I run PBE+D3(BJ) calculations in GPAW for 10 crystals of space group P3m1, and the table shows the resulting formation energy, maximum atomic spin moment and mean nearest-neighbour distance.

```
crystal,formation energy (eV/atom),max. spin moment of an atom (μB),mean nearest-neighbour distance (Å)
VSn2Te3Se3,-0.255,1.47,2.739
VSn2Te3SeS2,-0.311,1.44,2.677
Re2Te3Se,0.138,0.52,2.631
VPbSe3S,-0.286,1.32,2.623
V2Sn3Se8S2,-0.461,1.31,2.599
NbVTeS3,-0.924,0.68,2.459
VMo3Se4S4,-0.844,0.75,2.430
VMo2Se3S3,-0.849,0.67,2.424
Nb2VWS8,-1.066,0.81,2.423
VW2MoS8,-0.986,0.72,2.390
```

On the whole, the formation energy rises with the mean nearest-neighbour distance: where the mean nearest-neighbour distance is larger, the formation energy tends to be higher too. Compare VSn2Te3Se3 with Re2Te3Se. The mean nearest-neighbour distance is 2.739 Å for VSn2Te3Se3 and 2.631 Å for Re2Te3Se. The formation energy is −0.255 eV/atom and 0.138 eV/atom. So VSn2Te3Se3 has the larger mean nearest-neighbour distance and yet the lower formation energy. VSn2Te3Se3 has the largest mean nearest-neighbour distance in the table, 2.739 Å, and VW2MoS8 the smallest, 2.390 Å.